For 9 crystals of space group R-3m, we calculated the band gaps with revPBE+D3(BJ) in GPAW 26.7.0, and the results are listed in the table. Before these calculations, the structures had been relaxed with PBE, which is not the method used for the values here. One column is not a result of the calculations at all: the mean atomic mass is given by the formula.

```
crystal    mean atomic mass (u)  band gap (eV)
MgGeN2                     31.2           2.32
KLi6BiO6                   27.6           1.63
RbLi6BiO6                  30.9           1.61
CsLi6BiO6                  34.3           1.59
NaLi6BiO6                  26.4           1.51
ZnGeN2                     41.5           0.74
Li6AgBiO6                  32.5           0.68
Sb                        121.8           0.00
GeSnN2                     54.8           0.00
```

The series NaLi6BiO6 1.51 eV, KLi6BiO6 1.63 eV, RbLi6BiO6 1.61 eV, CsLi6BiO6 1.59 eV changes one element within its group, and the band gap goes up at some steps and down at others. Compare band gap and mean atomic mass and you find that the larger the band gap, the lower the mean atomic mass, in most but not all cases. A counterexample is MgGeN2, which has a larger band gap than NaLi6BiO6 (2.32 eV against 1.51 eV) and still a mean atomic mass that is higher (31.2 u against 26.4 u).